# Calculated shear modulus and elastic constant C11 of crystals of space group F-43m

The following data cover 8 crystals of space group F-43m. Their shear modulus and elastic constant C11 were calculated with MACE-MPA-0, using MACE 0.3.16.

| crystal | shear modulus (GPa) | C11 (GPa) |
|---|---|---|
| CaLaMg4 | 20.0 | 54.6 |
| BaSrHfRuO6 | 80.3 | 296.6 |
| Mg4TeO7 | 39.7 | 133.2 |
| Mn2FeSb | 57.6 | 151.6 |
| TaAlCo4 | 76.5 | 306.5 |
| BaSO4 | 16.7 | 60.9 |
| InAu4Sb | 8.2 | 86.8 |
| Zn4TeO7 | 35.2 | 144.2 |

The values of shear modulus span the interval between InAu4Sb, with 8.2 GPa, and BaSrHfRuO6, with 80.3 GPa. The shear moduli and elastic constants C11 broadly rise together: crystals with a higher shear modulus mostly show a higher elastic constant C11. Compare CaLaMg4 with InAu4Sb: the shear modulus is 20.0 GPa for CaLaMg4 and 8.2 GPa for InAu4Sb, so higher for CaLaMg4, whereas the elastic constant C11 of CaLaMg4, 54.6 GPa, is lower than that of InAu4Sb, 86.8 GPa.